### Table of films that contain indium with computed band gap and ionisation energy

The table below lists band gap and ionisation energy for 12 films that contain indium, all calculated with PW91 in SIESTA. Before these calculations, the crystal structures were relaxed with a different method, PBE.

```
crystal              crystal structure                     film  band gap (eV)  ionisation energy (eV)
InBPN(11-20)                      P3m1                    5.1 Å           0.42                   4.947
Ga2InN3(100)                    Cmc2_1                    5.0 Å           1.12                   5.871
Al5Ga5In5As9P6(010)                  –   10 Å, P at the surface           0.86                   4.988
InBi(110)                  zinc blende                    9.7 Å           0.23                   4.022
Sc3Al2InN6(11-20)                    –   9 Å, In at the surface           0.48                   3.600
InAs(110)                  zinc blende                   19.6 Å           0.33                   4.780
AlInSbAs(11-20)                    R3m                    4.4 Å           1.59                   5.102
GaInP2(11-20)                      R3m                    4.1 Å           1.95                   5.420
Al3GaInAs5(11-20)                  R3m                    8.2 Å           1.22                   5.161
AlInCdO4(11-20)                    R3m                    6.7 Å           1.24                   6.050
GaInN2(11-20)                      R3m                    8.5 Å           0.62                   5.133
AlGaInAs3(010)                       –  10 Å, As at the surface           0.88                   4.911
```

At one end of the ionisation energy range we find AlInCdO4(11-20) with 6.050 eV, and at the other end Sc3Al2InN6(11-20) with 3.600 eV. There is a clear tendency in the table for a larger band gap to come with a higher ionisation energy. The tendency does not hold for AlInSbAs(11-20) compared with Ga2InN3(100). Although the band gap of AlInSbAs(11-20) is larger, at 1.59 eV against 1.12 eV, its ionisation energy of 5.102 eV is lower than the 5.871 eV of Ga2InN3(100).